I ran PBEsol calculations in Quantum ESPRESSO 7.5 for 12 crystals that contain oxygen, and the table gives the effective electron mass, effective hole mass and band gap that came out of them. The geometries were fixed in advance by a relaxation with r2SCAN, and these calculations used them as they were. The mean atomic mass is not a result of the calculations. It follows from the formula.

```
crystal            electron mass (mₑ)  mean atomic mass (u)  hole mass (mₑ)  band gap (eV)
SrHfO3 (I4/mcm)                  0.61                    63            2.12          4.133
Al3InO6 (Pm)                     0.34                    29            2.83          1.726
Zr2SiGeO8 (I-4)                  1.79                    34            1.51          4.053
BaTiSO2 (P4/mmm)                 0.36                    50            0.59          0.553
Nb2Pb4O9 (P-3m1)                 0.51                    77            1.51          2.295
MgSiSnO5 (Amm2)                  0.36                    31            2.67          2.433
Sr2CaMgC4O12 (Pm)                1.97                    24            2.76          4.501
SrMgC2O6 (Pmc2_1)                1.42                    23            2.32          4.299
SrCaC2O6 (Pmc2_1)                1.04                    25            3.86          4.791
CaTiSO2 (P4/mmm)                 0.43                    30            1.43          0.841
ZrO2 (C2/m)                      2.32                    41            4.11          4.370
CaCO3 (R-3c)                     1.77                    20            2.50          5.030
```

Of all the crystals here, ZrO2 has the largest effective electron mass (2.32 mₑ), while Al3InO6 has the smallest (0.34 mₑ). On the whole, the band gap is larger where the effective electron mass is larger, though not in every case.

Compare Zr2SiGeO8 with SrCaC2O6. Although Zr2SiGeO8 has the larger effective electron mass, 1.79 mₑ against 1.04 mₑ, its band gap of 4.053 eV is smaller than that of SrCaC2O6, 4.791 eV. Averaged over the 4 crystals that contain carbon, the effective electron mass is 1.55 mₑ, compared with 0.84 mₑ for the remaining crystals. As a rule, PBEsol gives band gaps that are smaller than measured ones.